## A computational survey of defect formation energy and gap between filled and empty levels in point defects in crystals that contain gallium

This table collects PBEsol results for the defect formation energy and gap between filled and empty levels of 7 point defects in crystals that contain gallium. I performed the calculations with ABINIT 10.8.3.

```
crystal     crystal structure                                             defect  defect formation energy (eV)  gap between filled and empty levels (eV)
Al2GaInO6                  R3                Al-on-In antisite, cell of 40 atoms                         −3.48                                       3.2
Ga5As4P                   R3m   P-on-As antisite (site 4 of 4), cell of 30 atoms                         −0.17                                       0.6
Ga3InAs2P2                 Pm  In-on-Ga antisite (site 2 of 6), cell of 32 atoms                          0.39                                       0.4
Al2Ga3InN6               P3m1  In-on-Ga antisite (site 2 of 3), cell of 36 atoms                          1.45                                       1.2
ScGa2InO6                  R3                  Sc interstitial, cell of 41 atoms                          1.52                                       0.0
ScGaInN3                 P3m1                   N interstitial, cell of 25 atoms                          2.99                                       0.0
Al2Ga6AsP7               P3m1         Al vacancy (next to 4 P), cell of 47 atoms                          4.77                                       0.0
```

- Crystals with a higher defect formation energy tend to have a smaller gap between filled and empty levels.
- An exception: the In-on-Ga antisite in Al2Ga3InN6 has a higher defect formation energy than the P-on-As antisite in Ga5As4P (1.45 eV against −0.17 eV), yet its gap between filled and empty levels of 1.2 eV is larger than the 0.6 eV of the P-on-As antisite in Ga5As4P.
- The 3 crystals that contain aluminium have a mean gap between filled and empty levels of 1.5 eV, against 0.2 eV for the rest.